### Calculated longitudinal speed of sound, Debye temperature, elastic constant C33 and density of crystals that contain nitrogen

Longitudinal speed of sound, Debye temperature, elastic constant C33 and density, calculated with PET-MAD-S 1.6 in UPET, for 7 crystals that contain nitrogen. Values are below. Not all of these crystals may be possible to make. Calculations of this kind cannot tell. Some are only known on paper.

```
crystal            longitudinal speed of sound (km/s)  elastic Debye temperature (K)  C33 (GPa)  density (g/cm³)
CaMgNF (I-4m2)                                    7.3                            592      120.8             3.03
ZrHfSiN (R3m)                                     5.7                            425      328.9             8.46
YScGaN3 (P3m1)                                    7.2                            557      376.0             5.80
AlB2PN2 (I-4m2)                                  11.5                           1107      417.7             3.17
ZrTaNb2N4 (P-6m2)                                 7.0                            634      550.1             9.72
Zr2TaC2N (I4/mmm)                                 6.8                            581      562.4             9.13
NbVCN (P3m1)                                      8.3                            754      624.8             7.15
```

Crystals with a higher longitudinal speed of sound mostly have a lower density. Not without exceptions. ZrTaNb2N4 and ZrHfSiN go against this. Longitudinal speed of sound: 7.0 km/s for ZrTaNb2N4, 5.7 km/s for ZrHfSiN. Density: 9.72 g/cm³ for ZrTaNb2N4, 8.46 g/cm³ for ZrHfSiN. So ZrTaNb2N4 has the higher longitudinal speed of sound but the higher density.